**Crystals that contain cadmium: calculated minimum optical phonon frequency, formation energy and volume per atom**

This table collects PBE results for the minimum optical phonon frequency, formation energy and volume per atom of 12 crystals that contain cadmium. I performed the calculations with VASP 6.6.1. Unlike the other columns, the mean atomic mass requires no calculation and is derived from the formula alone.

| crystal | structure | min. optical phonon at Γ (cm⁻¹) | mean atomic mass (u) | formation energy (eV/atom) | volume per atom (Å³) |
|---|---|---|---|---|---|
| HgCdSe2 | P3m1 | 27.83 | 118 | -0.407 | 30.39 |
| TaCdSe2 | P-6m2 | 19.79 | 113 | -0.583 | 24.06 |
| CdPbSeS | P6_3mc | 11.62 | 108 | -0.494 | 29.68 |
| Cd4Te2SeS | Pm | 28.91 | 102 | -0.509 | 31.96 |
| MgCdTe2 | P-4m2 | 44.28 | 98 | -0.665 | 35.33 |
| Cd3SeS2 | P-3m1 | 38.44 | 80 | -0.484 | 21.74 |
| ZnCd2Se2S | I-4m2 | 48.64 | 80 | -0.644 | 26.42 |
| Cd2PCl | P3m1 | 33.57 | 73 | -0.391 | 29.37 |
| Na2CdSn | P6_3/mmc | 33.40 | 69 | -0.218 | 28.18 |
| CdCuS2 | P-4m2 | 73.22 | 60 | -0.329 | 21.65 |
| Zn3CdO4 | Cm | 63.77 | 47 | -1.309 | 13.47 |
| MgCdO2 | P3m1 | 94.63 | 42 | -1.787 | 14.54 |

As a rule, though not without exceptions, the crystals with a higher mean atomic mass are those whose minimum optical phonon frequency is lower. An exception: MgCdTe2 has a higher mean atomic mass than Na2CdSn (98 u against 69 u), yet its minimum optical phonon frequency of 44.28 cm⁻¹ is higher than the 33.40 cm⁻¹ of Na2CdSn. In terms of minimum optical phonon frequency, MgCdO2 (94.63 cm⁻¹) and CdPbSeS (11.62 cm⁻¹) mark the two ends of the set.

Measured volumes are usually slightly smaller than those from PBE, so measured densities are usually slightly higher.